The following table collects effective electron masses for 13 crystals of three elements. These are calculated values, obtained with PBE using CP2K 2026.2. The crystal structures were relaxed beforehand with PBEsol, a different method from the one used for these values. The mean atomic mass in the table is not a result of the calculations. It follows directly from the formula.

| crystal | mean atomic mass (u) | electron mass (mₑ) |
|---|---|---|
| YTaO4 (P2/c) | 56 | 1.723 |
| Zr3HfO8 (P-4m2) | 48 | 0.846 |
| TaNO (P2_1/c) | 70 | 0.815 |
| NaBF4 (Cmcm) | 18 | 0.639 |
| Na5Li3F8 (I4/mmm) | 18 | 0.632 |
| TaNbO5 (P2_1/m) | 51 | 0.576 |
| AlBiO3 (R3c) | 57 | 0.406 |
| SiGe5N8 (R-3m) | 36 | 0.386 |
| In2AuCl3 (P-3m1) | 89 | 0.308 |
| BaLi4N2 (I4_1/amd) | 28 | 0.307 |
| AlGa3O6 (Cm) | 33 | 0.276 |
| ScInN2 (R3m) | 47 | 0.205 |
| WMoO6 (P42_12) | 47 | 0.196 |

In this table the effective electron mass and the mean atomic mass show no clear relation to each other. A similar effective electron mass does not mean a similar mean atomic mass. In2AuCl3 (0.308 mₑ) and BaLi4N2 (0.307 mₑ) show this, with mean atomic masses of 89 u and 28 u. Among the crystals, 3 contain tantalum. Their mean effective electron mass is 1.038 mₑ, against 0.420 mₑ for the other crystals. Among the crystals in the table, YTaO4 has the largest effective electron mass (1.723 mₑ), and WMoO6 has the smallest effective electron mass (0.196 mₑ).